We calculated minimum direct gaps for 11 crystals that contain oxygen with rSCAN, using Quantum ESPRESSO 7.5, and put the results in the table below. Before any of this, the crystal structures were relaxed using PBE. Just to be clear, the mean atomic mass comes from the formula, not from the calculations.

```
crystal,structure,mean atomic mass (u),minimum direct gap (eV)
La2O3,P6/mmm,65.2,2.324
Hf3TiO8,Amm2,59.3,3.291
BaZrO3,cubic perovskite,55.3,3.954
Ba2SrHfTi2O9,Cmmm,52.0,2.668
BaTiO3,Amm2,46.6,3.398
SrCuOF,P4/nmm,46.5,0.290
Ag2CO3,P2_1/m,46.0,1.473
La2Ti2O7,Fd-3m,44.1,3.360
KNbSO2,P4mm,39.2,2.054
NaNO3,R-3c,17.0,3.764
CO2,Pna2_1,14.7,8.593
```

CO2 has the largest minimum direct gap here, 8.593 eV. At the other end is SrCuOF, with 0.290 eV. As far as this table goes, minimum direct gap and mean atomic mass look unrelated. One caveat: whether all of these crystals can be made is not something this kind of calculation shows, and some exist only on paper.